Calculated density, effective electron mass, effective hole mass and volume per atom of crystals of space group Imm2

We begin with a table of 8 crystals of space group Imm2, giving the density, effective electron mass, effective hole mass and volume per atom of each as calculated with PBE+D3 in the program CP2K 2026.2.

```
crystal      density (g/cm³)  electron mass (mₑ)  hole mass (mₑ)  volume per atom (Å³)
AlGa2As3               4.653                0.05           0.117                 23.27
GaIn2P3                4.504                0.06           0.134                 24.10
Ge2N2O                 4.500                0.34           1.430                 13.97
MgZn2Se3               4.552                0.13           0.312                 23.83
Al2Ga3Sb3P2            4.449                0.06           0.115                 25.76
ZnCd4Se5               5.485                0.06           0.164                 27.55
Al3In2Sb4As            4.724                0.04           0.089                 30.67
ZnCd4Te5               5.684                0.06           0.144                 33.68
```

At one end of the range of effective electron masses stands Ge2N2O, with 0.34 mₑ. At the other end is Al3In2Sb4As, with 0.04 mₑ. Crystals with a larger effective hole mass tend, on the whole, to have a larger effective electron mass as well. This does not hold for every pair. Although the effective hole mass of AlGa2As3 (0.117 mₑ) is larger than that of Al2Ga3Sb3P2 (0.115 mₑ), the effective electron mass of AlGa2As3 is smaller: 0.05 mₑ against 0.06 mₑ.